# Table of mean nearest-neighbour distance and density for crystals that contain copper

The table below lists the calculated mean nearest-neighbour distance and density of 8 crystals that contain copper, obtained with MACE-MPA-0 in MACE 0.3.16. Keep in mind that the mean atomic mass follows from the formula alone.

```
crystal     structure  mean nearest-neighbour distance (Å)  mean atomic mass (u)  density (g/cm³)
AlCuPt           Fmmm                                 2.49                    95              9.8
Al2CuIr        P4/mmm                                 2.58                    77              9.6
FeCu2SnSe4      I-42m                                 2.45                    77              5.4
NiCu2Sn          Ama2                                 2.58                    76              9.1
HfCuPbO4         I4mm                                 2.08                    73              8.8
Cu2AsCl          P3m1                                 2.32                    59              5.0
Sr2TlCuO5      P4/mmm                                 2.19                    58              6.8
ZnCu2SiS4         I-4                                 2.23                    44              3.9
```

Mean nearest-neighbour distance and mean atomic mass tend to move together here, a larger mean nearest-neighbour distance mostly coming with a higher mean atomic mass. Against the tendency, ZnCu2SiS4 combines a larger mean nearest-neighbour distance than HfCuPbO4 (2.23 Å against 2.08 Å) with a mean atomic mass that is lower (44 u against 73 u).